For 6 crystals that contain selenium, we calculated the mean nearest-neighbour distance, density and formation energy with PBE+D3(BJ)+SOC, using the unnamed plane-wave code, and gathered the results in the table. Unlike the other properties, the mean atomic mass needs no calculation beyond simple arithmetic, since it comes straight from the formula.

| crystal | mean atomic mass (u) | mean nearest-neighbour distance (Å) | density (g/cm³) | formation energy (eV/atom) |
|---|---|---|---|---|
| In8Te2Se3S3 (P3m1) | 94 | 2.664 | 5.3 | -0.45 |
| AlIn7Te2Se3S3 (P3m1) | 89 | 2.632 | 5.1 | -0.46 |
| ReMoSe2S2 (P-6m2) | 84 | 2.468 | 7.8 | -0.55 |
| Al4In4Te2Se3S3 (P3m1) | 72 | 2.557 | 4.5 | -0.51 |
| Al6In2Te2Se3S3 (P3m1) | 61 | 2.515 | 3.9 | -0.55 |
| Al8Te2Se3S3 (P3m1) | 50 | 2.455 | 3.4 | -0.61 |

Of all the crystals here, ReMoSe2S2 has the highest density (7.8 g/cm³) and Al8Te2Se3S3 the lowest (3.4 g/cm³). Here mean atomic mass and density go hand in hand. Where the mean atomic mass is higher, the density is usually higher too.

The trend does not hold for In8Te2Se3S3 and ReMoSe2S2. With 94 u against 84 u, In8Te2Se3S3 is the one whose mean atomic mass is higher, but its density is lower (5.3 g/cm³ against 7.8 g/cm³). At first glance In8Te2Se3S3 should be the denser crystal, since its atoms are heavier than those of ReMoSe2S2. But each atom also has more space, 29.418 Å³ compared with 17.996 Å³. Because density is mean atomic mass over volume per atom, that larger volume is what puts In8Te2Se3S3 behind.